### Calculated density of states near the Fermi level, substitution energy and distance to the site's neighbours for point defects in crystals that contain nitrogen

For 17 point defects in crystals that contain nitrogen, density of states near the Fermi level, substitution energy and distance to the site's neighbours were calculated with r2SCAN using the unnamed plane-wave code. The results are given below.

| crystal | crystal structure | defect | DOS within 0.4 eV of the Fermi level (states/eV per atom) | substitution energy (eV) | mean distance to neighbours (Å) |
|---|---|---|---|---|---|
| BaN2 | C2/c | O-doped, cell of 24 atoms | 0.53 | -1.4 | 1.4096 |
| MoN | WC type | Ti-doped, cell of 36 atoms | 0.52 | -3.6 | 2.1503 |
| Ta3CN2 | R32 | Ti-doped, cell of 24 atoms | 0.47 | -0.1 | 2.2310 |
| WMoN2 | P-3m1 | V-doped, cell of 36 atoms | 0.45 | -2.0 | 2.1271 |
| ZrTiInN | P-6m2 | Cd-doped, cell of 32 atoms | 0.45 | 0.3 | 3.0864 |
| TaW7N8 | Pm | Ti-doped, cell of 32 atoms | 0.42 | -4.4 | 2.1763 |
| ZrTi4N5 | R-3m | O-doped, cell of 40 atoms | 0.39 | -1.7 | 2.2171 |
| Hf2InN | P6_3/mmc | Zr-doped, cell of 32 atoms | 0.34 | -0.2 | 2.2908 |
| Sc6In2CN | Fm-3m | Ga-doped, cell of 40 atoms | 0.32 | 0.0 | 3.1424 |
| Ti2CN | Pmmn | S-doped, cell of 32 atoms | 0.31 | 2.4 | 2.3232 |
| Nb2CN | R-3m | Bi-doped, cell of 28 atoms | 0.30 | 6.8 | 2.3794 |
| ZrHf2Ta3N6 | P3m1 | P-doped, cell of 48 atoms | 0.28 | 3.7 | 2.3725 |
| Hf4TiC2N3 | R3m | Bi-doped, cell of 30 atoms | 0.27 | 8.5 | 2.4468 |
| Zr2CN | R-3m | Cl-doped, cell of 28 atoms | 0.25 | 3.0 | 2.5496 |
| AcN | wurtzite | C-doped, cell of 48 atoms | 0.19 | 3.7 | 2.6181 |
| NbN | WC type | Pt-doped, cell of 36 atoms | 0.13 | 4.9 | 2.4111 |
| Al2PN | C222 | S-doped, +0.8% biaxial strain in the (110) plane, cell of 32 atoms | 0.06 | -1.2 | 2.3438 |

The largest distance to the site's neighbours in the table belongs to Ga-doped Sc6In2CN (3.1424 Å), the smallest to O-doped BaN2 (1.4096 Å). The data show a tendency for a higher substitution energy to go with a larger distance to the site's neighbours.

Compare Bi-doped Nb2CN (substitution energy 6.8 eV, distance to the site's neighbours 2.3794 Å) with Ga-doped Sc6In2CN (substitution energy 0.0 eV, distance to the site's neighbours 3.1424 Å). Here the crystal with the higher substitution energy has the smaller distance to the site's neighbours. Of the crystals in the table, 3 contain indium. Their mean distance to the site's neighbours is 2.8399 Å, compared with 2.2683 Å for the others.

The defects carry no charge, and the pure elements serve as the reservoirs for exchanged atoms.